## Calculated densities of states near the Fermi level for crystals of three elements

What follows is a table of 8 crystals of three elements. The densities of states near the Fermi level in it were calculated at the PW91 level with FLEUR. The crystal structures were relaxed beforehand with PBEsol, not with the method used for these values. The mean atomic mass isn't a calculated result. It follows directly from the chemical formula.

| crystal | DOS within 0.2 eV of the Fermi level (states/eV per atom) | mean atomic mass (u) |
|---|---|---|
| Ni2AuSb (Heusler) | 0.594 | 109.03 |
| YGa3Pt (I-4m2) | 0.423 | 98.63 |
| CeMoSi (P4/nmm) | 2.224 | 88.05 |
| LaRu3Si2 (P6/mmm) | 0.898 | 83.05 |
| HfNb2Si3 (Cmmm) | 0.495 | 74.76 |
| SrCuP (P6_3/mmc) | 0.109 | 60.71 |
| Al5CoRh4 (P4/m) | 0.301 | 60.55 |
| AlAgO3 (cubic perovskite) | 0.240 | 36.57 |

The highest density of states near the Fermi level in the table belongs to CeMoSi (2.224 states/eV per atom). The lowest belongs to SrCuP (0.109 states/eV per atom). On the whole, density of states near the Fermi level and mean atomic mass rise together here. Where the density of states near the Fermi level is higher, the mean atomic mass is usually higher as well. Compare CeMoSi with Ni2AuSb. Although CeMoSi has the higher density of states near the Fermi level, 2.224 states/eV per atom against 0.594 states/eV per atom, its mean atomic mass of 88.05 u is lower than that of Ni2AuSb, 109.03 u. Averaged over the 3 crystals that contain silicon, the density of states near the Fermi level comes to 1.206 states/eV per atom, compared with 0.333 states/eV per atom for the remaining ones.